The following table holds calculated mean nearest-neighbour distance and layer spacing for 7 sheets that contain silver. The calculations used PET-MAD-S 1.6+D3(BJ) and were run in UPET 0.3.1.

```json
[
  {"crystal": "AgBiCl2O", "form": "2 layers", "mean nearest-neighbour distance (Å)": 2.4252, "layer spacing (Å)": 6.415},
  {"crystal": "Ag2IBr", "form": "turned 180°, I over Ag", "mean nearest-neighbour distance (Å)": 2.7750, "layer spacing (Å)": 7.103},
  {"crystal": "ScAgP2S6", "form": "2 layers", "mean nearest-neighbour distance (Å)": 2.1567, "layer spacing (Å)": 6.448},
  {"crystal": "CuAgF4", "form": "2 layers", "mean nearest-neighbour distance (Å)": 1.8577, "layer spacing (Å)": 2.929},
  {"crystal": "AgBiPCl", "form": "3 layers", "mean nearest-neighbour distance (Å)": 2.6731, "layer spacing (Å)": 7.139},
  {"crystal": "AgBiAsCl", "form": "4 layers", "mean nearest-neighbour distance (Å)": 2.7112, "layer spacing (Å)": 7.236},
  {"crystal": "AgBiP2Se6", "form": "4 layers", "mean nearest-neighbour distance (Å)": 2.3328, "layer spacing (Å)": 6.686}
]
```

The layer spacing ranges from 2.929 Å for CuAgF4 to 7.236 Å for AgBiAsCl. In most cases, where the layer spacing is larger, the mean nearest-neighbour distance is larger too. Compare ScAgP2S6 and AgBiCl2O: the first has the larger layer spacing, 6.448 Å against 6.415 Å, but its mean nearest-neighbour distance is smaller, 2.1567 Å against 2.4252 Å. The 4 crystals that contain bismuth have a mean layer spacing of 6.869 Å, the others one of 5.493 Å.